For this exercise, 12 crystals of space group Cm were calculated with PET-MAD-S 1.6+D3(BJ) in UPET 0.3.1, and the table gives their density and volume per atom. The mean atomic mass in the table is simply derived from the formula of each crystal.

| crystal | density (g/cm³) | mean atomic mass (u) | volume per atom (Å³) |
|---|---|---|---|
| Mo3Se2S4 | 5.6 | 63.8 | 18.762 |
| TaNbAl2O8 | 5.3 | 38.0 | 11.808 |
| Bi2Sb2Se3S3 | 6.3 | 99.5 | 26.358 |
| In4N3Cl3 | 4.9 | 60.8 | 20.420 |
| Mg5PbSe3S3 | 3.6 | 55.2 | 25.752 |
| ScBi2SbTe6 | 6.8 | 135.0 | 33.038 |
| Ga3AlN4 | 5.5 | 36.5 | 11.033 |
| ScGaIn2N4 | 5.9 | 50.0 | 14.076 |
| GaInS3 | 4.4 | 56.1 | 21.081 |
| GaIn2N3 | 6.8 | 56.9 | 13.938 |
| WMo3Se3S5 | 6.4 | 72.4 | 18.838 |
| Al2B3P5 | 2.8 | 24.1 | 14.493 |

On the whole, a higher mean atomic mass goes with a larger volume per atom in this table. Not every pair follows this. Although Mo3Se2S4 has a higher mean atomic mass than Mg5PbSe3S3 (63.8 u against 55.2 u), its volume per atom is smaller (18.762 Å³ against 25.752 Å³). Splitting the table helps: the 3 crystals that contain aluminium average 12.445 Å³ in volume per atom, while the others average 21.363 Å³. Of the crystals in the table, ScBi2SbTe6 has the largest volume per atom, 33.038 Å³, and Ga3AlN4 the smallest, 11.033 Å³.